## Maximum atomic spin moment and distance to the site's neighbours of point defects in crystals that contain nitrogen

The table lists the maximum atomic spin moment and distance to the site's neighbours of 14 point defects in crystals that contain nitrogen, calculated with PBEsol in VASP 6.6.1.

\begin{tabular}{lrrrr}
\hline
crystal & crystal structure & defect & max. spin moment of an atom (μB) & mean distance to neighbours (Å) \\
\hline
BN & – & O-doped, sheet, cell of 32 atoms & 0.07 & 1.49 \\
Sr2CN2Cl2 & C2/m & 12.5\% S & 0.19 & 1.72 \\
Si3N4 & Fd-3m & 4.17\% Fe & 1.74 & 1.93 \\
YScAl4N6 & Cm & C-doped, cell of 36 atoms & 0.32 & 2.03 \\
Mg2SiSnN4 & I-4 & Cu-doped, cell of 32 atoms & 0.45 & 2.04 \\
MoN & P6\_3/mmc & 25\% Mn & 2.16 & 2.08 \\
ZrTi3Cr2N6 & P2/m & 8.33\% C & 1.98 & 2.10 \\
HfGe5N8 & I-4 & In-doped, cell of 28 atoms & 0.08 & 2.13 \\
Ti3CrN4 & Pm-3m & Mo-doped, cell of 32 atoms & 2.28 & 2.16 \\
Al2GaN3 & P3m1 & Hg-doped, cell of 24 atoms & 0.20 & 2.19 \\
AlN & zinc blende & Si-doped, cell of 32 atoms & 0.20 & 2.26 \\
SrMg2N2 & P4mm & C-doped, cell of 40 atoms & 0.29 & 2.34 \\
Al3Ga2InN6 & P3m1 & Si-doped, cell of 36 atoms & 0.20 & 2.35 \\
Li4NCl & C2/m & Pb-doped, −1.5\% biaxial strain in the (10-10) plane, cell of 24 atoms & 0.17 & 2.71 \\
\hline
\end{tabular}

These results do not tie the maximum atomic spin moment to the distance to the site's neighbours in any consistent way.